Bismuth-doped crystals that contain tellurium: distance to the site's neighbours, substitution energy and maximum gap near the Fermi level

For 6 bismuth-doped crystals that contain tellurium, the table gives the distance to the site's neighbours, substitution energy and maximum gap near the Fermi level. The calculations used r2SCAN+D3(BJ) as implemented in VASP.

| crystal | crystal structure | defect | mean distance to neighbours (Å) | substitution energy (eV) | max. gap near the Fermi level (eV) |
|---|---|---|---|---|---|
| Sb2Te2Se | R-3m | Bi-doped, cell of 35 atoms | 3.05 | -0.35 | 0.2 |
| Sb2Te3 | R-3m | Bi-doped, cell of 35 atoms | 3.03 | 0.50 | 0.2 |
| Mo2TeSeS2 | P3m1 | Bi-doped, cell of 24 atoms | 2.87 | 1.28 | 0.5 |
| As2Te3 | P-1 | Bi-doped, cell of 50 atoms | 3.00 | -0.53 | 0.6 |
| W3MoTe8 | Pmm2 | Bi-doped, cell of 24 atoms | 2.86 | 1.55 | 0.6 |
| GaInTeSe | R3m | Bi-doped, cell of 28 atoms | 2.69 | 1.45 | 0.6 |

The maximum gap near the Fermi level tends to fall as the distance to the site's neighbours rises. Bi-doped As2Te3 and Bi-doped Mo2TeSeS2 go against this tendency. The distance to the site's neighbours of Bi-doped As2Te3 is larger (3.00 Å against 2.87 Å), yet its maximum gap near the Fermi level is larger (0.6 eV against 0.5 eV). The largest distance to the site's neighbours in the table is that of Bi-doped Sb2Te2Se, 3.05 Å. The smallest is that of Bi-doped GaInTeSe, 2.69 Å.

We consider neutral defects only. The energies assume that atoms are exchanged with the pure elements.